### Computed transverse speed of sound and maximum zone-centre phonon frequency without LO shift of selected crystals of space group Amm2

Below are the transverse speed of sound and maximum zone-centre phonon frequency without LO shift of 18 crystals of space group Amm2. The values are results of SevenNet-l3i5 calculations carried out with SevenNet.

| crystal | transverse speed of sound (km/s) | max. phonon at Γ, no LO shift (cm⁻¹) |
|---|---|---|
| B4AsP3 | 4.27 | 681.2 |
| Ti2NiPd3Ge3 | 2.05 | 255.1 |
| B4BiP3 | 4.33 | 831.2 |
| Pd4Pt2Si2Ge | 1.65 | 395.2 |
| SrCaHf2O6 | 3.49 | 757.1 |
| Hf3NbO8 | 2.04 | 673.6 |
| ScNbPb2O6 | 2.26 | 690.3 |
| Ni4CuAuSn2 | 1.68 | 219.7 |
| Al4As3P | 3.14 | 390.1 |
| IrWO5 | 2.83 | 830.5 |
| Cu4Au3PdSn4 | 1.30 | 187.7 |
| Ba2TiPbO6 | 2.91 | 657.9 |
| CsHf2AlS5O | 2.51 | 576.6 |
| TiTaAl4 | 2.63 | 346.8 |
| Y2AlRe2Sb | 2.09 | 364.0 |
| K2TaBiO6 | 3.20 | 714.4 |
| Sr2ZrTiO6 | 2.74 | 734.7 |
| ZrHf2NbO8 | 2.32 | 661.3 |

There is a tendency for the maximum zone-centre phonon frequency without LO shift to be higher in crystals whose transverse speed of sound is higher. The trend is broken by Al4As3P and ScNbPb2O6. With 3.14 km/s, Al4As3P has a higher transverse speed of sound than ScNbPb2O6 with 2.26 km/s, but the maximum zone-centre phonon frequency without LO shift of Al4As3P (390.1 cm⁻¹) is lower than that of ScNbPb2O6 (690.3 cm⁻¹). The maximum zone-centre phonon frequency without LO shift ranges from 187.7 cm⁻¹ for Cu4Au3PdSn4 to 831.2 cm⁻¹ for B4BiP3. Separating the 3 crystals that contain palladium from the others gives mean maximum zone-centre phonon frequencies without LO shift of 279.3 cm⁻¹ and 608.6 cm⁻¹, respectively.